## Computed values of substitution energy and distance to the site's neighbours, point defects in crystals that contain selenium

Here you find 14 point defects in crystals that contain selenium, each with its substitution energy and distance to the site's neighbours. These numbers come from PET-OMat-S calculations run in UPET.

| crystal | crystal structure | defect | substitution energy (eV) | mean distance to neighbours (Å) |
|---|---|---|---|---|
| NbTl3Se4 | I-43m | Ti-doped, cell of 32 atoms | −0.410 | 2.4091 |
| MgSe | zinc blende | Ti-doped, cell of 54 atoms | 1.547 | 2.5651 |
| GaSe | – | Te-doped, sheet, cell of 36 atoms | 0.515 | 2.6677 |
| TiTeSe | – | Sb-doped, sheet, cell of 36 atoms | 0.952 | 2.9306 |
| ZnCu2GeSe4 | I-42m | P-doped, cell of 32 atoms | 0.617 | 2.2791 |
| Mg2Cd2Te3Se | Amm2 | P-doped, cell of 32 atoms | 1.650 | 2.5179 |
| ScBiSb2Se6 | – | Mn-doped, sheet, cell of 40 atoms | 3.334 | 2.7477 |
| Cd2SeS | P3m1 | P-doped, cell of 36 atoms | 1.658 | 2.4932 |
| Sb2TeSe2 | – | Bi-doped, sheet, cell of 35 atoms | 1.276 | 3.1405 |
| Sn3Te2Se | P-3m1 | Sb-doped, cell of 24 atoms | 1.036 | 3.0788 |
| PdSe2 | Pa-3 | In-doped, cell of 24 atoms | 0.280 | 2.8505 |
| PbSe | rock salt | Gd-doped, cell of 32 atoms | −3.034 | 2.9674 |
| Ge4Se3S | – | Sb-doped, sheet, cell of 32 atoms | 1.384 | 2.7919 |
| Sn3PbSe4 | Pm-3m | In-doped, cell of 32 atoms | 0.041 | 3.0676 |

For these crystals, the distance to the site's neighbours and the substitution energy appear to be unrelated. The largest distance to the site's neighbours in the table belongs to Bi-doped Sb2TeSe2, with 3.1405 Å, and the smallest to P-doped ZnCu2GeSe4, with 2.2791 Å.

We treat neutral defects only, with energies for atoms exchanged with the pure elements.